Calculations with PBEsol in the unnamed code gave the mean nearest-neighbour distance, density and formation energy of 13 crystals that contain silicon, which are listed here. The mean atomic mass is not a calculated result but follows from the formula.

| crystal | mean atomic mass (u) | mean nearest-neighbour distance (Å) | density (g/cm³) | formation energy (eV/atom) |
|---|---|---|---|---|
| ZrIr6Si3Ge3 (P-6m2) | 119 | 2.4869 | 13.0 | -0.38 |
| Sc2Pt3Si2 (Pbam) | 104 | 2.5154 | 11.0 | -1.25 |
| ZnSiPb (P6_3/mmc) | 100 | 2.8883 | 8.0 | 0.47 |
| Hf3Ni2Si3 (Cmcm) | 92 | 2.4334 | 10.3 | -0.94 |
| LaRu3Si2 (P6/mmm) | 83 | 2.5554 | 8.4 | -0.65 |
| HfTiMo2Si4 (C2/m) | 66 | 2.5193 | 7.3 | -0.45 |
| Si2Sn (antifluorite) | 58 | 2.8019 | 4.3 | 0.69 |
| Si2Se3S (Fmm2) | 54 | 2.4314 | 4.6 | 0.13 |
| Zn2Si (cubic Laves) | 53 | 2.6730 | 5.8 | 0.34 |
| Mn4Fe7RhSi4 (P-43m) | 52 | 2.3833 | 7.9 | -0.41 |
| Rb2Ag2SiGeO6 (C2) | 49 | 1.9392 | 4.9 | -1.55 |
| MgTa2SiO8 (P2) | 45 | 1.8595 | 7.4 | -2.85 |
| ZrTi3Si8 (Cm) | 38 | 2.4967 | 4.4 | -0.67 |

- The mean atomic mass is mostly higher where the density is higher, though not in every case.
- The tendency does not hold for MgTa2SiO8 and Si2Sn. The density of MgTa2SiO8 is higher, 7.4 g/cm³ against 4.3 g/cm³, but its mean atomic mass, 45 u, is lower than that of Si2Sn, 58 u.
- For Si2Sn the mean atomic mass is the higher, yet the density is the lower. This is explained by the volume per atom: 22.58 Å³ for Si2Sn, compared with 10.13 Å³ for MgTa2SiO8.
- The highest density in the table belongs to ZrIr6Si3Ge3, at 13.0 g/cm³. The lowest density belongs to Si2Sn, at 4.3 g/cm³.
- ZnSiPb and Mn4Fe7RhSi4 match closely in density (8.0 g/cm³, 7.9 g/cm³) but not in mean atomic mass (100 u, 52 u).